Crystals of space group Imm2 that contain oxygen: band gaps

The table lists the band gaps of 8 crystals of space group Imm2 that contain oxygen, calculated with r2SCAN+rVV10 in VASP 6.6.1. Before these calculations, the structures were relaxed using PBE. No calculation is needed for the mean atomic mass: the formula gives it.

\begin{tabular}{lrr}
\hline
crystal & mean atomic mass (u) & band gap (eV) \\
\hline
Sr2PtS2O2 & 66.63 & 0.00 \\
ZnCdSnO3 & 57.42 & 0.00 \\
BaSrZr2O6 & 50.34 & 3.94 \\
LaLuAl2O6 & 46.38 & 5.02 \\
MgZnCdO3 & 41.68 & 1.11 \\
Ge2N2O & 37.85 & 2.82 \\
LiNbSO & 36.98 & 0.00 \\
NbVO4 & 34.64 & 0.39 \\
\hline
\end{tabular}

No clear link between band gap and mean atomic mass appears in these values.